I ran PET-OMat-S+D3(BJ) calculations in UPET 0.3.1 for 14 crystals that contain carbon. The table gives their shear modulus, transverse speed of sound and elastic constant C33.

```json
[
  {"crystal": "Na2PdC2 (P-3m1)", "shear modulus (GPa)": 20.9, "transverse speed of sound (km/s)": 2.5, "C33 (GPa)": 343.6},
  {"crystal": "Hf2CN4 (P-3m1)", "shear modulus (GPa)": 32.3, "transverse speed of sound (km/s)": 2.0, "C33 (GPa)": 338.3},
  {"crystal": "In4SeC2S (I-4)", "shear modulus (GPa)": 35.6, "transverse speed of sound (km/s)": 2.5, "C33 (GPa)": 101.9},
  {"crystal": "VInC2 (P6_3mc)", "shear modulus (GPa)": 38.1, "transverse speed of sound (km/s)": 2.6, "C33 (GPa)": 242.3},
  {"crystal": "Sc4C3 (R-3m)", "shear modulus (GPa)": 38.9, "transverse speed of sound (km/s)": 3.4, "C33 (GPa)": 179.3},
  {"crystal": "NbInC2 (P6_3mc)", "shear modulus (GPa)": 39.7, "transverse speed of sound (km/s)": 2.5, "C33 (GPa)": 212.1},
  {"crystal": "TaInC2 (P6_3mc)", "shear modulus (GPa)": 44.1, "transverse speed of sound (km/s)": 2.3, "C33 (GPa)": 219.9},
  {"crystal": "NbGaC2 (P6_3mc)", "shear modulus (GPa)": 49.6, "transverse speed of sound (km/s)": 2.9, "C33 (GPa)": 247.1},
  {"crystal": "TaGaC2 (P6_3mc)", "shear modulus (GPa)": 52.2, "transverse speed of sound (km/s)": 2.5, "C33 (GPa)": 241.6},
  {"crystal": "Ga4SeC2S (I-4)", "shear modulus (GPa)": 64.4, "transverse speed of sound (km/s)": 3.5, "C33 (GPa)": 158.6},
  {"crystal": "Al4SeC2S (I-4)", "shear modulus (GPa)": 66.5, "transverse speed of sound (km/s)": 4.5, "C33 (GPa)": 161.3},
  {"crystal": "TiSi8SnC10 (R3m)", "shear modulus (GPa)": 128.7, "transverse speed of sound (km/s)": 5.8, "C33 (GPa)": 477.5},
  {"crystal": "CO2 (P4_12_12)", "shear modulus (GPa)": 146.1, "transverse speed of sound (km/s)": 6.8, "C33 (GPa)": 236.1},
  {"crystal": "Si5CN8 (I-4)", "shear modulus (GPa)": 176.9, "transverse speed of sound (km/s)": 7.1, "C33 (GPa)": 439.3}
]
```

Crystals with a higher transverse speed of sound mostly have a higher shear modulus as well. It is a tendency, not a strict rule. Compare Sc4C3 with TaGaC2. Sc4C3 has the higher transverse speed of sound of the two, 3.4 km/s against 2.5 km/s. Its shear modulus is still lower, 38.9 GPa against 52.2 GPa. Si5CN8 comes out with the highest shear modulus, 176.9 GPa. At the other end is Na2PdC2, with 20.9 GPa.